### Calculated band gap and c-axis thermal expansion coefficient at 300 K of crystals with the wurtzite structure

The table lists the band gap and c-axis thermal expansion coefficient at 300 K of 10 crystals with the wurtzite structure, calculated with PBEsol in VASP 6.6.1.

```json
[
  {"crystal": "BN", "band gap (eV)": 4.949, "c-axis thermal expansion coefficient at 300 K (×10⁻⁶/K)": 1.7},
  {"crystal": "SiC", "band gap (eV)": 2.116, "c-axis thermal expansion coefficient at 300 K (×10⁻⁶/K)": 2.3},
  {"crystal": "BP", "band gap (eV)": 0.820, "c-axis thermal expansion coefficient at 300 K (×10⁻⁶/K)": 3.0},
  {"crystal": "InN", "band gap (eV)": 0.000, "c-axis thermal expansion coefficient at 300 K (×10⁻⁶/K)": 3.6},
  {"crystal": "BeO", "band gap (eV)": 7.469, "c-axis thermal expansion coefficient at 300 K (×10⁻⁶/K)": 4.0},
  {"crystal": "BAs", "band gap (eV)": 1.015, "c-axis thermal expansion coefficient at 300 K (×10⁻⁶/K)": 4.1},
  {"crystal": "GaSb", "band gap (eV)": 0.000, "c-axis thermal expansion coefficient at 300 K (×10⁻⁶/K)": 6.6},
  {"crystal": "ZnSe", "band gap (eV)": 1.275, "c-axis thermal expansion coefficient at 300 K (×10⁻⁶/K)": 6.8},
  {"crystal": "BeTe", "band gap (eV)": 2.099, "c-axis thermal expansion coefficient at 300 K (×10⁻⁶/K)": 7.2},
  {"crystal": "CuI", "band gap (eV)": 1.235, "c-axis thermal expansion coefficient at 300 K (×10⁻⁶/K)": 13.3}
]
```

With only one element exchanged down its group, the band gap changes direction along the way: BN 4.949 eV, BP 0.820 eV, BAs 1.015 eV. The c-axis thermal expansion coefficient at 300 K does not follow the band gap in any clear way here. The band gap hardly separates SiC (2.116 eV) from BeTe (2.099 eV), while the c-axis thermal expansion coefficient at 300 K does: 2.3 ×10⁻⁶/K against 7.2 ×10⁻⁶/K.